A comparison of outward shift of the neighbours and defect formation energy across point defects in crystals that contain tin

The outward shift of the neighbours and defect formation energy shown below were computed for 18 point defects in crystals that contain tin using PBEsol in GPAW 26.7.0.

| crystal | crystal structure | defect | mean outward shift of neighbours (Å) | defect formation energy (eV) |
|---|---|---|---|---|
| SnBiSbS4 | – | Bi-on-Sb antisite, sheet, cell of 28 atoms | 0.05 | −0.3 |
| SiGe4Sn | Cm | Ge-on-Sn antisite (next to 2 Ge and 2 Si), cell of 36 atoms | −0.13 | −0.1 |
| Ge3Sn | Cm | Sn-on-Ge antisite (site 2 of 9), cell of 24 atoms | 0.11 | 0.1 |
| Si5Ge5Sn4 | Cm | Sn-on-Ge antisite (site 3 of 5), cell of 28 atoms | 0.12 | 0.1 |
| Ge3SnO8 | Cmmm | Sn-on-Ge antisite (site 1 of 2), cell of 24 atoms | 0.10 | 0.3 |
| SnC | P6_3mc | C vacancy (site 2 of 2), cell of 31 atoms | −0.05 | 0.3 |
| Li2AgSn | Heusler | Ag-on-Sn antisite, cell of 32 atoms | −0.06 | 0.4 |
| Hf2Sn2SeS7 | Cm | Se-on-S antisite (site 1 of 5), cell of 24 atoms | 0.00 | 0.4 |
| Cu2ZnSnS4 | I-4 | Cu vacancy (site 2 of 2), cell of 31 atoms | −0.08 | 0.8 |
| Si3Sn | P-3m1 | Sn vacancy, cell of 31 atoms | −0.76 | 1.5 |
| Ge3SnTe4 | Cm | Te vacancy (site 3 of 4), cell of 31 atoms | −0.73 | 1.7 |
| SnPbTeS | R3m | S vacancy, cell of 27 atoms | −0.08 | 2.0 |
| Ga4SnSe7 | Pc | Se vacancy (site 6 of 7), cell of 23 atoms | −0.40 | 2.1 |
| SnSiO4 | Cmmm | O vacancy (4-fold site), cell of 23 atoms | −0.22 | 3.7 |
| Si4SnC5 | R3m | Sn vacancy, cell of 39 atoms | −0.03 | 4.4 |
| Si4GeSn2C5 | Cm | Si vacancy (site 4 of 4), cell of 23 atoms | 0.53 | 5.4 |
| Hf2SnS6 | – | Hf vacancy, sheet, cell of 26 atoms | 0.33 | 7.0 |
| Ba2ZrSnO6 | Fm-3m | Zr vacancy, cell of 39 atoms | 0.08 | 16.8 |

Within this table, the defect formation energy and the outward shift of the neighbours show no clear relation to each other. In terms of outward shift of the neighbours, the table spans from the Sn vacancy in Si3Sn, at −0.76 Å, up to the Si vacancy in Si4GeSn2C5, at 0.53 Å.

These energies describe neutral defects and are referred to the pure elements as the source and sink of atoms.